This section treats 12 crystals that contain oxygen. The table gives their effective electron mass, band gap and formation energy, each computed with PBEsol in VASP.

```
crystal                    electron mass (mₑ)  band gap (eV)  formation energy (eV/atom)
LaScTa2O8 (P2)                            2.4           3.89                      -3.261
Hf4Ti2SiGeO16 (P-4m2)                     1.7           3.85                      -3.159
NaTa3O8 (Pmmn)                            1.1           3.12                      -2.793
VPO5 (C2/c)                               0.9           1.27                      -2.282
NaTiSnBiO6 (R3)                           0.7           2.28                      -2.070
BaZrGa2O6 (R32)                           0.6           2.62                      -2.424
Na2InH4O4F (P4/nmm)                       0.5           3.17                      -1.510
CaHfO3 (cubic perovskite)                 0.5           3.63                      -3.350
ZrHfGe2O8 (P-1)                           0.5           2.59                      -2.603
Mg4ZnHgO6 (P-3m1)                         0.4           1.17                      -2.112
K2O (rutile)                              0.4           0.68                      -1.035
Mg4SiGe2SnO12 (P1)                        0.3           0.62                      -2.196
```

On the whole, the band gap grows with the effective electron mass, although the trend admits exceptions. Compare VPO5 with Na2InH4O4F. The effective electron mass of VPO5 is larger (0.9 mₑ against 0.5 mₑ), while its band gap is smaller (1.27 eV against 3.17 eV). For the effective electron mass, LaScTa2O8 marks the upper end of the table at 2.4 mₑ, and Mg4SiGe2SnO12 marks the lower end at 0.3 mₑ.